### Computed maximum zone-centre phonon frequency without LO shift and lattice parameter a for crystals of space group Pmm2 that contain phosphorus

The table lists the maximum zone-centre phonon frequency without LO shift and lattice parameter a of 7 crystals of space group Pmm2 that contain phosphorus, all calculated with r2SCAN in GPAW.

```
crystal     max. phonon at Γ, no LO shift (cm⁻¹)  a (Å)
CaPbPBr                                    302.2   4.11
AlInAsP                                    399.6   4.07
BaPbPBr                                    268.6   4.27
SrPbPBr                                    284.9   4.19
TaNb3As2P2                                 378.9   3.38
AlGaSbP                                    397.6   4.11
ZnSnAsP                                    319.0   4.07
```

- Where the maximum zone-centre phonon frequency without LO shift is higher, the lattice parameter a is usually smaller.
- The tendency does not hold for AlGaSbP and ZnSnAsP. Of the two, AlGaSbP has the higher maximum zone-centre phonon frequency without LO shift (397.6 cm⁻¹ against 319.0 cm⁻¹), while its lattice parameter a is larger: 4.11 Å against 4.07 Å.
- Down one group of the periodic table, the series CaPbPBr 4.11 Å, SrPbPBr 4.19 Å, BaPbPBr 4.27 Å shows a lattice parameter a that increases at each step.
- The largest lattice parameter a in the table belongs to BaPbPBr (4.27 Å), the smallest to TaNb3As2P2 (3.38 Å).